The table below lists the effective electron mass, birefringence, lattice parameter c and effective hole mass of 6 crystals of space group I-42d that contain sulfur. All values were calculated with r2SCAN in the unnamed code.

| crystal | electron mass (mₑ) | birefringence, extraordinary less ordinary index | c (Å) | hole mass (mₑ) |
|---|---|---|---|---|
| LiBS2 | 0.418 | 0.014 | 8.21 | 0.49 |
| LiGaS2 | 0.373 | 0.063 | 10.28 | 0.62 |
| NaGaS2 | 0.307 | 0.000 | 9.10 | 0.68 |
| LiInS2 | 0.321 | 0.062 | 11.23 | 0.70 |
| LiAlS2 | 0.427 | 0.032 | 10.21 | 0.76 |
| CaLa2S4 | 0.684 | 0.015 | 8.75 | 0.85 |

Looking at the lattice parameter c, the two ends of the range are LiInS2 with 11.23 Å and LiBS2 with 8.21 Å. On the whole, the birefringence tends to be higher where the lattice parameter c is larger.

NaGaS2 and LiBS2 go against this tendency. NaGaS2 has the larger lattice parameter c of the two (9.10 Å against 8.21 Å), but its birefringence (0.000) is lower than that of LiBS2 (0.014). LiGaS2 and LiAlS2 are almost equal in lattice parameter c, at 10.28 Å and 10.21 Å, yet they differ clearly in birefringence, which is 0.063 for LiGaS2 and 0.032 for LiAlS2. The series LiBS2 8.21 Å, LiAlS2 10.21 Å, LiGaS2 10.28 Å, LiInS2 11.23 Å changes only one element, which moves down a group of the periodic table. The lattice parameter c increases at each step.